**Results for crystals that contain tin: mean nearest-neighbour distance and density**

The table below lists the mean nearest-neighbour distance and density of 16 crystals that contain tin, calculated with TPSS in VASP. Unlike the other columns, the mean atomic mass is taken from the formula rather than from any calculation.

| crystal | structure | mean nearest-neighbour distance (Å) | mean atomic mass (u) | density (g/cm³) |
|---|---|---|---|---|
| In4Au3Sn2 | P3m1 | 2.87 | 143.1 | 9.693 |
| Sn2TeS | P4/mmm | 3.07 | 99.3 | 5.713 |
| PbSnS2 | P4/mmm | 2.95 | 97.5 | 6.302 |
| MgSnBiP | I2_12_12_1 | 2.66 | 95.7 | 5.156 |
| Sn2SeS | P4/mmm | 2.97 | 87.1 | 5.543 |
| Ge3Sn | P-4m2 | 2.56 | 84.1 | 5.242 |
| SiGe3Sn2 | P3m1 | 2.57 | 80.6 | 4.960 |
| SnS | rock salt | 2.91 | 75.4 | 5.098 |
| MgSnSbP | I2_12_12_1 | 2.64 | 73.9 | 4.109 |
| SrLiSn | P6_3/mmc | 3.13 | 71.1 | 4.124 |
| MgCuSn | half-Heusler | 2.68 | 68.9 | 5.777 |
| Sn3N4 | I-43d | 2.08 | 58.9 | 6.604 |
| SnO2 | I4_1/amd | 2.08 | 50.2 | 5.963 |
| Ca6GeSnO2 | Fm-3m | 2.59 | 46.4 | 3.518 |
| Y4Ti3SnO14 | R-3m | 2.04 | 38.3 | 5.238 |
| Mg2SnO4 | spinel | 2.02 | 33.0 | 4.772 |

Of the crystals listed, SrLiSn has the largest mean nearest-neighbour distance, at 3.13 Å, while Mg2SnO4 has the smallest, at 2.02 Å. Crystals with a larger mean nearest-neighbour distance tend to have a higher mean atomic mass as well, although the trend is not strict.

Compare SrLiSn with MgSnBiP. The mean nearest-neighbour distance is 3.13 Å for SrLiSn and 2.66 Å for MgSnBiP, so it is larger for SrLiSn, yet the mean atomic mass of SrLiSn, 71.1 u, is lower than the 95.7 u of MgSnBiP. MgCuSn and Ge3Sn do not follow the tendency either. For MgCuSn the mean nearest-neighbour distance is larger (2.68 Å, as opposed to 2.56 Å for Ge3Sn), whereas its mean atomic mass is lower, 68.9 u compared with 84.1 u. In4Au3Sn2 and SnS are practically equal in mean nearest-neighbour distance (2.87 Å, 2.91 Å) yet differ clearly in mean atomic mass (143.1 u, 75.4 u).